**Change in volume per atom, distance to the site's neighbours and density of states near the Fermi level for zinc-doped crystals**

Below are the change in volume per atom, distance to the site's neighbours and density of states near the Fermi level of 9 zinc-doped crystals. These were computed, not measured. We used PBEsol as run in the unnamed plane-wave code.

| crystal | crystal structure | defect | change in volume (%) | mean distance to neighbours (Å) | DOS within 0.4 eV of the Fermi level (states/eV per atom) |
|---|---|---|---|---|---|
| Th2Ga | I4/mcm | Zn-doped, cell of 24 atoms | -0.4 | 3.088 | 1.050 |
| CdAg5Sn2 | Pmm2 | Zn-doped, cell of 32 atoms | -1.0 | 2.956 | 0.273 |
| ZrAl2Ga | I4/mmm | Zn-doped, cell of 36 atoms | 0.0 | 2.904 | 0.358 |
| Nb | bcc | Zn-doped, cell of 32 atoms | -0.7 | 2.820 | 1.304 |
| BaGa2 | P4/nmm | Zn-doped, cell of 24 atoms | -0.4 | 2.663 | 0.346 |
| NiAs | Cmc2_1 | Zn-doped, cell of 36 atoms | -0.5 | 2.539 | 0.513 |
| TaCo4Ir | F-43m | Zn-doped, cell of 24 atoms | 0.6 | 2.360 | 1.289 |
| Cu2GeS3 | Imm2 | Zn-doped, cell of 30 atoms | 1.3 | 2.328 | 0.135 |
| CoPtO2 | R-3m | Zn-doped, cell of 28 atoms | 1.5 | 1.995 | 0.601 |

Zn-doped CoPtO2 had the largest change in volume per atom in the table, 1.5 %. Zn-doped CdAg5Sn2 had the smallest, -1.0 %. A larger change in volume per atom generally went with a smaller distance to the site's neighbours. This was a tendency, not a strict rule. Zn-doped ZrAl2Ga went against this. Its change in volume per atom was larger than that of Zn-doped NiAs (0.0 % against -0.5 %). Yet its distance to the site's neighbours was larger: 2.904 Å against 2.539 Å.